# The density and formation energy of crystals that contain oxygen from calculation

We calculated the density and formation energy of 14 crystals that contain oxygen with r2SCAN+rVV10, using the unnamed code, and collected the results in the table below. Values of the mean atomic mass were taken from the formula of each crystal rather than from the calculations.

```
crystal,structure,mean atomic mass (u),density (g/cm³),formation energy (eV/atom)
TiZn2PbO6,R3,48,7.2,-1.967
La2MnZnO6,R-3,49,7.0,-2.978
Ba2TiSnO6,Fm-3m,54,6.7,-3.031
NaBiO3,R-3,56,6.6,-1.323
GeSnO3,R32,48,6.5,-1.311
LiWBiO6,Imma,55,5.8,-1.665
LaYNb2O8,C2,45,5.8,-3.485
MgGeSn4O6,Pmm2,56,5.6,-1.542
SrZrAl2O6,P4/mmm,33,5.5,-3.304
Mg2TaAlO6,Fm-3m,35,5.4,-2.750
Mg2Zn3CdO6,R3,38,5.1,-1.991
CaZnO2,P-4m2,34,4.5,-2.318
FeCuC2O6,R-3,24,4.3,-1.372
Be4Se3O,P-43m,36,4.3,-1.183
```

A higher density was, as a rule, accompanied by a higher mean atomic mass. One deviation concerned TiZn2PbO6 and MgGeSn4O6. Although TiZn2PbO6 had the higher density, with 7.2 g/cm³ against 5.6 g/cm³, its mean atomic mass (48 u) was lower than that of MgGeSn4O6 (56 u). The lower density of MgGeSn4O6 compared with TiZn2PbO6, despite its heavier atoms, followed from its larger volume per atom, 16.54 Å³ against 11.12 Å³. Density equals mean atomic mass over volume per atom, so the larger volume more than offset the heavier atoms. A second deviation was observed for SrZrAl2O6, whose density of 5.5 g/cm³ exceeded the 4.3 g/cm³ of Be4Se3O, and whose mean atomic mass of 33 u was nonetheless lower than that of Be4Se3O (36 u). Despite heavier atoms, Be4Se3O was less dense than SrZrAl2O6. This was explained by the larger volume per atom of Be4Se3O, 14.01 Å³ compared with 9.94 Å³, as density is mean atomic mass over volume per atom. For MgGeSn4O6 and SrZrAl2O6, the density was almost equal (5.6 g/cm³ against 5.5 g/cm³), whereas the mean atomic mass differed clearly (56 u against 33 u).

The calculations did not show that all of the crystals can be prepared. Some of them exist only on paper.